Films with (110) faces: surface energy and density of states near the Fermi level

The following table gives the surface energy and density of states near the Fermi level for 9 films with (110) faces. Every entry is the result of a PBE calculation performed with VASP.

| crystal | crystal structure | film | surface energy (J/m²) | DOS within 0.2 eV of the Fermi level (states/eV per atom) |
|---|---|---|---|---|
| Ti2CN(110) | P4/mmm | 6.4 Å | 1.41 | 0.320 |
| Ti2ZnSi(110) | Pmmm | 4.5 Å | 1.55 | 1.197 |
| TiTa(110) | CsCl type | 9.3 Å | 1.89 | 1.687 |
| AlGaAu(110) | half-Heusler | 6.5 Å | 0.87 | 0.408 |
| Co2Pd(110) | I4/mmm | 9.4 Å | 1.90 | 1.068 |
| HfTi2CN2(110) | I4/mmm | 4.4 Å | 1.40 | 0.488 |
| LiTiO2(110) | P4/mmm | 8.4 Å | 0.68 | 0.271 |
| NbN(110) | zinc blende | 11.8 Å | 0.59 | 0.540 |
| Ti2Cd(110) | I4/mmm | 10.1 Å | 1.63 | 1.484 |

Of the crystals in the table, Co2Pd(110) has the highest surface energy, 1.90 J/m², and NbN(110) the lowest, 0.59 J/m². There is a tendency, though not a strict one, for the density of states near the Fermi level to increase with the surface energy.

A counterexample: Ti2CN(110) (surface energy 1.41 J/m², density of states near the Fermi level 0.320 states/eV per atom) and NbN(110) (surface energy 0.59 J/m², density of states near the Fermi level 0.540 states/eV per atom). The surface energy of Ti2CN(110) is higher, yet its density of states near the Fermi level is lower. A further exception concerns Co2Pd(110) and Ti2Cd(110): Co2Pd(110) has the higher surface energy (1.90 J/m² against 1.63 J/m²), yet its density of states near the Fermi level of 1.068 states/eV per atom is lower than the 1.484 states/eV per atom of Ti2Cd(110).